This table covers 15 crystals that contain germanium. Its columns give the mean nearest-neighbour distance and density, computed with mBEEF using VASP 6.6.1. The mean atomic mass needs no calculation of this kind. You can read it off the formula.

| crystal | mean nearest-neighbour distance (Å) | density (g/cm³) | mean atomic mass (u) |
|---|---|---|---|
| GeSn (Pmma) | 2.6033 | 5.5 | 95.67 |
| SiGe3 (P-4m2) | 2.4167 | 4.7 | 61.49 |
| SiGe (wurtzite) | 2.3868 | 4.0 | 50.36 |
| Ga2GeS (I-42d) | 2.4244 | 4.6 | 61.03 |
| SiGe (Pmma) | 2.3818 | 4.0 | 50.36 |
| AuGe4 (Ccce) | 2.5986 | 8.8 | 97.50 |
| BeAg2GeS4 (I-4) | 2.2446 | 4.4 | 53.20 |
| GeBi2Te2Se2 (R-3m) | 2.9042 | 7.8 | 129.10 |
| TaGe (zinc blende) | 2.4923 | 8.8 | 126.79 |
| GeSeS (P4/mbm) | 2.4399 | 4.9 | 61.22 |
| InNi4Ge3 (Im-3m) | 2.5690 | 9.0 | 70.94 |
| TaGe (Cmmm) | 2.5761 | 11.5 | 126.79 |
| ZnGeSb2 (I-42d) | 2.6398 | 5.6 | 95.38 |
| AlNi4Ge3 (Im-3m) | 2.5014 | 8.3 | 59.96 |
| Be2GeSnAs4 (I-4) | 2.3248 | 5.0 | 63.63 |

Put the mean atomic mass next to the mean nearest-neighbour distance. Where the mean atomic mass is higher, the mean nearest-neighbour distance is mostly larger as well. Compare Be2GeSnAs4 with AlNi4Ge3. The mean atomic mass is 63.63 u for Be2GeSnAs4 and 59.96 u for AlNi4Ge3. The mean nearest-neighbour distance is 2.3248 Å for Be2GeSnAs4 and 2.5014 Å for AlNi4Ge3. So here the trend breaks, since the mean nearest-neighbour distance of Be2GeSnAs4 is smaller. In the table, GeBi2Te2Se2 has the largest mean nearest-neighbour distance. That value is 2.9042 Å. At the other end sits BeAg2GeS4, with 2.2446 Å.